**Calculated elastic constant C33 and Debye temperature of crystals that contain mercury**

The table covers 15 crystals that contain mercury. Its columns give the elastic constant C33 and Debye temperature, as calculated with PET-MAD-S 1.6 in UPET.

```
crystal	structure	C33 (GPa)	elastic Debye temperature (K)
MgHg2Te2Se	P3m1	63	124.47
Hg2PBr	R3m	50	135.98
HgTe	wurtzite	73	137.06
Hg5SeS4	R3m	80	144.97
Hg4TeSeS2	P3m1	81	148.19
ZnHg2Te3	I-4m2	56	153.94
Cd5HgTe3S3	P3m1	76	157.07
MgHg5Se3S3	P3m1	80	158.89
MgBeHg2Te4	P3m1	85	163.40
MgHg4S5	I-4	64	164.46
Hg3PtTeSe3	P4/mmm	121	165.32
ZnCdHgSe3	P3m1	93	186.76
Cu2HgSnSe4	I-4	72	200.03
MgZn3HgS5	R3m	124	281.99
Zn6BeHgS8	P3m1	148	326.07
```

Crystals with a higher elastic constant C33 mostly have a higher Debye temperature as well. Compare Hg4TeSeS2 and MgHg4S5. The elastic constant C33 is 81 GPa for Hg4TeSeS2 and 64 GPa for MgHg4S5. The Debye temperature is 148.19 K for Hg4TeSeS2 and 164.46 K for MgHg4S5. So Hg4TeSeS2 has the higher elastic constant C33 but the lower Debye temperature. An additional exception involves MgBeHg2Te4 and Cu2HgSnSe4. MgBeHg2Te4 has a higher elastic constant C33, with 85 GPa against 72 GPa for Cu2HgSnSe4. Its Debye temperature of 163.40 K is nevertheless lower than the 200.03 K of Cu2HgSnSe4. Among these crystals, the elastic constant C33 is highest for Zn6BeHgS8 and lowest for Hg2PBr. The values are 148 GPa and 50 GPa.